Computed mean nearest-neighbour distance, density of states near the Fermi level and density for crystals of three elements

We calculated the mean nearest-neighbour distance, density of states near the Fermi level and density of 8 crystals of three elements with HSE06, using the unnamed code, and list them in the following table. The mean atomic mass is not a calculated result but follows from the chemical formula.

| crystal | structure | mean atomic mass (u) | mean nearest-neighbour distance (Å) | DOS within 0.2 eV of the Fermi level (states/eV per atom) | density (g/cm³) |
|---|---|---|---|---|---|
| In3AsN2 | I-4m2 | 74.6 | 2.265 | 0.109 | 6.5 |
| Li2NbF6 | P-31m | 24.5 | 1.993 | 1.075 | 3.7 |
| La2CuO4 | I4/mmm | 57.9 | 2.208 | 0.085 | 6.7 |
| ZrTi2N | Cmmm | 50.2 | 2.108 | 0.285 | 5.6 |
| Sc3InN | Pm-3m | 52.7 | 2.409 | 0.402 | 5.0 |
| SrTaO3 | I4/mcm | 63.3 | 2.165 | 0.200 | 8.1 |
| Lu2CuO4 | I4/mmm | 68.2 | 2.076 | 0.077 | 9.6 |
| Ti4C3N | Pm-3m | 30.2 | 2.139 | 0.163 | 5.1 |

Crystals with a higher density of states near the Fermi level tend to have a lower density. SrTaO3 runs against this trend: its density of states near the Fermi level is higher than that of In3AsN2 (0.200 states/eV per atom against 0.109 states/eV per atom), yet its density is higher (8.1 g/cm³ against 6.5 g/cm³). For the 3 crystals that contain oxygen, the mean density of states near the Fermi level comes to 0.121 states/eV per atom. The other crystals average 0.407 states/eV per atom. The highest density of states near the Fermi level in the table belongs to Li2NbF6 (1.075 states/eV per atom), the lowest density of states near the Fermi level to Lu2CuO4 (0.077 states/eV per atom).